Crystals that contain selenium: formation energy, extinction coefficient at 193 nm and refractive index at 193 nm

The values in the following table are formation energy, extinction coefficient at 193 nm and refractive index at 193 nm for 6 crystals that contain selenium, all computed with WC in GPAW 26.7.0.

```
crystal     structure  formation energy (eV/atom)  extinction coefficient at 193 nm  refractive index at 193 nm
HgPbSe         P4/nmm                      −0.330                               1.4                       0.743
Ag4TeSe5         I4/m                      −0.053                               1.6                       1.095
Ag4TeSe2S3       C2/m                      −0.038                               1.7                       1.207
Ga2TeSeS           Cc                      −0.520                               2.0                       1.792
AlGaTeSeS          Cc                      −0.642                               2.1                       1.839
Al2TeSeS           Cc                      −0.783                               2.1                       1.940
```

Crystals with a higher refractive index at 193 nm tend to have a lower formation energy, though not in every case. Ag4TeSe2S3 and HgPbSe go against this tendency. Ag4TeSe2S3 has the higher refractive index at 193 nm (1.207 against 0.743), yet its formation energy is higher (−0.038 eV/atom against −0.330 eV/atom). The highest formation energy in the table belongs to Ag4TeSe2S3 (−0.038 eV/atom), the lowest to Al2TeSeS (−0.783 eV/atom).